# Crystals of space group P4/mmm that contain silicon: calculated density, c-axis Drude plasma energy and basal-plane phonon-limited resistivity at 300 K

What follows is a table of 12 crystals of space group P4/mmm that contain silicon with their density, c-axis Drude plasma energy and basal-plane phonon-limited resistivity at 300 K. None of the values is measured. All were calculated at the PBEsol level using the unnamed plane-wave code.

```
crystal    density (g/cm³)  c-axis Drude plasma energy (eV)  basal-plane phonon-limited resistivity at 300 K (μΩ cm)
CoMoSi4               5.94                              3.2                                                       34
HfTiSi2               6.74                              2.4                                                       57
CoNiSi2               6.77                              5.1                                                       35
HfMoSi4               7.41                              3.3                                                       17
VWSi4                 7.43                              2.6                                                       13
ZrTaSi2               7.72                              4.3                                                       47
WMoSi4                8.15                              2.9                                                       16
AlRu2Si               8.44                              6.3                                                        6
VWSi2Ge2              8.78                              2.0                                                       15
WMoSi2Ge2             9.46                              3.0                                                       22
Ru2SiGe               9.74                              5.3                                                        5
Ru3WSi2              11.57                              3.6                                                       12
```

The highest density in the table belongs to Ru3WSi2, at 11.57 g/cm³, and the lowest to CoMoSi4, at 5.94 g/cm³. The basal-plane phonon-limited resistivity at 300 K and the density tend to run against each other. Where the basal-plane phonon-limited resistivity at 300 K is higher, the density is mostly lower. One exception is WMoSi2Ge2 compared with VWSi4. Although the basal-plane phonon-limited resistivity at 300 K of WMoSi2Ge2 is higher, at 22 μΩ cm against 13 μΩ cm, its density of 9.46 g/cm³ is higher than the 7.43 g/cm³ of VWSi4. Averaged over the 3 crystals that contain ruthenium, the density comes to 9.92 g/cm³. For the remaining crystals the mean is 7.60 g/cm³.